Crystals that contain mercury: mean nearest-neighbour distance and density

Below are mean nearest-neighbour distance and density of 8 crystals that contain mercury. None of the values is measured. They were computed in UPET with PET-OMat-S.

| crystal | structure | mean nearest-neighbour distance (Å) | density (g/cm³) |
|---|---|---|---|
| InHg | R-3m | 3.1165 | 9.7 |
| CuHgPb2O4 | P4/mmm | 2.1343 | 9.0 |
| Hg3PbS4 | Pm-3m | 2.8399 | 8.5 |
| HgCdSe2 | P-4m2 | 2.6963 | 6.4 |
| HgCdSe2 | Pmn2_1 | 2.6964 | 6.4 |
| Zn3HgSe4 | Cm | 2.5135 | 5.8 |
| Zn3HgS4 | P3m1 | 2.3810 | 5.0 |
| Sr4HgSnS6 | P-3m1 | 2.9610 | 4.5 |

In this set, the mean nearest-neighbour distance does not follow the density in any clear way. For mean nearest-neighbour distance, InHg leads with 3.1165 Å. CuHgPb2O4 comes last with 2.1343 Å.